The formation energy and mean nearest-neighbour distance of 9 crystals that contain magnesium are tabulated below. I obtained them from calculations with revPBE+D3(BJ), carried out in CP2K 2026.2.

```
crystal     structure  formation energy (eV/atom)  mean nearest-neighbour distance (Å)
MgHgS2         P4/mmm                      −0.889                               2.6709
MgGeAs2         I-42d                      −0.179                               2.4692
MgSnS2         P4/mmm                      −1.033                               2.7458
MgZnCd2Te4        I-4                      −0.412                               2.6978
MgPbS2         P4/mmm                      −1.017                               2.8054
MgZn4O5           R3m                      −1.568                               1.9885
Mg2As2O7         C2/m                      −1.602                               1.7769
MgGeP2          I-42d                      −0.275                               2.3667
MgCdTe2         I-42d                      −0.515                               2.7820
```

There is no consistent pattern linking mean nearest-neighbour distance to formation energy among these entries.